**Mean nearest-neighbour distance and density for crystals that contain nitrogen**

The following values are calculated, not measured: mean nearest-neighbour distance and density for 7 crystals that contain nitrogen, obtained with PET-MAD-S 1.6 in UPET.

| crystal | structure | mean nearest-neighbour distance (Å) | density (g/cm³) |
|---|---|---|---|
| In4Sb3N | Cm | 2.491 | 6.009 |
| YScAlN3 | Imm2 | 2.148 | 4.845 |
| AlGa2B3N6 | Cm | 1.648 | 4.647 |
| YScIn2N4 | R3m | 2.316 | 6.847 |
| Ga2In2As3N | Pm | 2.300 | 5.740 |
| Sc4InN5 | Immm | 2.237 | 5.242 |
| YGa2N3 | Cm | 1.991 | 5.542 |

The density and the mean nearest-neighbour distance broadly rise together. Crystals with a higher density mostly also have a larger mean nearest-neighbour distance. An exception is YScIn2N4: its density (6.847 g/cm³) is higher than that of In4Sb3N (6.009 g/cm³), yet its mean nearest-neighbour distance (2.316 Å) is smaller than that of In4Sb3N (2.491 Å). The density ranges from 4.647 g/cm³ for AlGa2B3N6 to 6.847 g/cm³ for YScIn2N4.